# Formation energy, effective electron mass and minimum direct gap of crystals of space group Amm2

The table below lists the formation energy, effective electron mass and minimum direct gap of 8 crystals of space group Amm2. All values were calculated with rSCAN in VASP 6.6.1.

| crystal | formation energy (eV/atom) | electron mass (mₑ) | minimum direct gap (eV) |
|---|---|---|---|
| Ga4As3P | −0.470 | 0.1 | 1.164 |
| Al4As3P | −0.668 | 0.3 | 1.744 |
| Zr2SnPb3O9 | −2.392 | 0.4 | 3.366 |
| YSc3In2N6 | −1.367 | 0.4 | 1.284 |
| TaPb2BiO6 | −1.901 | 0.5 | 2.193 |
| BaCaHf2O6 | −3.691 | 0.7 | 4.634 |
| NaLaTi2S6 | −1.608 | 0.7 | 0.807 |
| BaHf2PbO6 | −3.309 | 0.9 | 4.427 |

The formation energy spans a range from −3.691 eV/atom for BaCaHf2O6 up to −0.470 eV/atom for Ga4As3P. These are the lowest and highest values in the table. There is a tendency in the table: where the formation energy is higher, the minimum direct gap is usually smaller. It is a tendency, not a strict law, so some crystals may not follow it. One exception is given by Al4As3P and NaLaTi2S6, with values of formation energy of −0.668 eV/atom and −1.608 eV/atom and values of minimum direct gap of 1.744 eV and 0.807 eV. Here the crystal with the higher formation energy, Al4As3P, has the larger minimum direct gap. The 4 crystals that contain oxygen have a mean formation energy of −2.823 eV/atom, while the rest have a mean of −1.028 eV/atom.